The mean nearest-neighbour distance, effective hole mass, band gap and net spin moment per atom of crystals that contain gadolinium

The table lists the calculated mean nearest-neighbour distance, effective hole mass, band gap and net spin moment per atom of 6 crystals that contain gadolinium, obtained at the r2SCAN level with VASP 6.6.1.

| crystal | structure | mean nearest-neighbour distance (Å) | hole mass (mₑ) | band gap (eV) | net moment per atom (μB) |
|---|---|---|---|---|---|
| Gd2TeO2 | I4/mmm | 2.514 | 0.436 | 1.43 | 2.8 |
| GdInN2 | R-3m | 2.401 | 0.610 | 1.52 | 1.8 |
| GdInO3 | P-3m1 | 2.244 | 0.813 | 1.85 | 1.4 |
| GdInO3 | P3m1 | 2.238 | 0.985 | 2.14 | 1.4 |
| Gd2O3 | P-3m1 | 2.314 | 1.014 | 4.14 | 2.8 |
| LaGdO3 | P3m1 | 2.356 | 1.281 | 4.22 | 1.4 |

The band gap ranged from 1.43 eV for Gd2TeO2 to 4.22 eV for LaGdO3. The order by effective hole mass and the order by band gap were identical. The 3 crystals that contain indium had a mean band gap of 1.84 eV, the rest one of 3.26 eV.